**Comparison of mean nearest-neighbour distance and density across crystals of four elements**

This table collects the mean nearest-neighbour distance and density of 10 crystals of four elements. The values come from r2SCAN calculations carried out in VASP. Mean atomic mass is determined by the formula and was not calculated.

| crystal | structure | mean nearest-neighbour distance (Å) | density (g/cm³) | mean atomic mass (u) |
|---|---|---|---|---|
| Al4As2PN | R3m | 2.220 | 3.325 | 37.84 |
| Li4TeSeO8 | Amm2 | 1.803 | 3.769 | 25.88 |
| SrBiAsS6 | P312 | 2.470 | 4.018 | 62.65 |
| AlIn2SbP2 | P-3m1 | 2.715 | 5.670 | 73.39 |
| In8Te6SeS | Cmm2 | 2.907 | 5.811 | 112.20 |
| GeBiSbSe4 | I-4m2 | 2.820 | 6.321 | 102.75 |
| Cu2HgGeTe4 | I-4 | 2.606 | 6.570 | 113.84 |
| Hg4TeSeS2 | P3m1 | 2.630 | 7.597 | 134.13 |
| RbScTa2O6 | I-42m | 2.122 | 7.881 | 58.83 |
| TaNb5Al4Mo6 | C2 | 2.597 | 8.500 | 83.07 |

Crystals with a higher mean atomic mass tend to have a larger mean nearest-neighbour distance as well. Compare Cu2HgGeTe4 and AlIn2SbP2. The mean atomic mass is higher for Cu2HgGeTe4 (113.84 u) than for AlIn2SbP2 (73.39 u), while the mean nearest-neighbour distance is smaller for Cu2HgGeTe4 (2.606 Å) than for AlIn2SbP2 (2.715 Å). No crystal in the table exceeds the mean nearest-neighbour distance of In8Te6SeS, which is 2.907 Å. None falls below that of Li4TeSeO8, which is 1.803 Å.